For 14 crystals of space group C2/m that contain oxygen, the table gives the band gap, volume per atom and formation energy as calculated with revPBE in SIESTA. No calculation is needed for the mean atomic mass, which follows from the formula.

| crystal | band gap (eV) | mean atomic mass (u) | volume per atom (Å³) | formation energy (eV/atom) |
|---|---|---|---|---|
| MgSiO3 | 4.05 | 20 | 9.659 | -2.395 |
| Mg5ZnO6 | 3.28 | 24 | 10.061 | -2.379 |
| TiO2 | 2.69 | 27 | 12.409 | -2.969 |
| ZnSiO3 | 2.68 | 28 | 10.007 | -1.898 |
| Ti3NbO8 | 0.00 | 30 | 11.204 | -2.829 |
| Mn4ZnO8 | 0.00 | 32 | 11.615 | -1.656 |
| Mn4CdO8 | 0.00 | 35 | 12.742 | -1.625 |
| FeNiO2 | 0.00 | 37 | 9.858 | -0.762 |
| Nb2O5 | 2.19 | 38 | 14.588 | -2.574 |
| Mg3ZnCd2O6 | 1.38 | 38 | 11.433 | -1.783 |
| ZnFeO2 | 0.00 | 38 | 10.316 | -1.165 |
| In2SiGeO7 | 1.88 | 40 | 13.265 | -1.772 |
| Mg2ZnCd3O6 | 0.66 | 46 | 12.009 | -1.523 |
| ZnCd5O6 | 0.00 | 60 | 13.370 | -0.998 |

The mean band gap is 2.87 eV for the 3 crystals that contain silicon and 0.93 eV for all others. As a tendency, crystals whose formation energy is higher have a smaller band gap. An exception is In2SiGeO7: its formation energy is higher than that of Ti3NbO8 (-1.772 eV/atom against -2.829 eV/atom), yet its band gap is larger (1.88 eV against 0.00 eV).